The table below lists the density of states near the Fermi level and substitution energy of 13 nitrogen-doped crystals that contain carbon. I calculated all values with PBEsol in VASP.

| crystal | crystal structure | defect | DOS within 0.4 eV of the Fermi level (states/eV per atom) | substitution energy (eV) |
|---|---|---|---|---|
| ZrHfAl4C5 | R3m | N-doped, cell of 33 atoms | 0.108 | -3.5 |
| Pt2Si3Sn2C3 | P3m1 | N-doped, cell of 40 atoms | 0.230 | -2.8 |
| ScTaC2 | R-3m | N-doped, cell of 28 atoms | 0.156 | -2.4 |
| Ti8C5 | R-3m | N-doped, cell of 52 atoms | 0.483 | -2.4 |
| Hf2TlC | P6_3/mmc | N-doped, cell of 32 atoms | 0.266 | -1.7 |
| TiNbC2 | R-3m | N-doped, cell of 28 atoms | 0.322 | -1.7 |
| VC | rock salt | N-doped, cell of 32 atoms | 0.536 | -1.5 |
| NbC | I4/mmm | N-doped, +1.6% biaxial strain in the (001) plane, cell of 32 atoms | 0.366 | -1.4 |
| VSi3C4 | P3m1 | N-doped, cell of 32 atoms | 0.330 | -1.3 |
| HfTa4C5 | C2/m | N-doped, cell of 30 atoms | 0.287 | -1.0 |
| GeSn2C | Pmn2_1 | N-doped, cell of 32 atoms | 0.153 | -0.9 |
| SnGeSiC | R3m | N-doped, cell of 28 atoms | 0.133 | -0.8 |
| Si4PbC5 | P3m1 | N-doped, cell of 30 atoms | 0.074 | -0.5 |

The density of states near the Fermi level ranges from 0.074 states/eV per atom for N-doped Si4PbC5 up to 0.536 states/eV per atom for N-doped VC. Sorting the table by substitution energy does not bring the density of states near the Fermi level values into any recognizable order.

The defects are neutral, and their energies are given for atoms exchanged with the pure elements.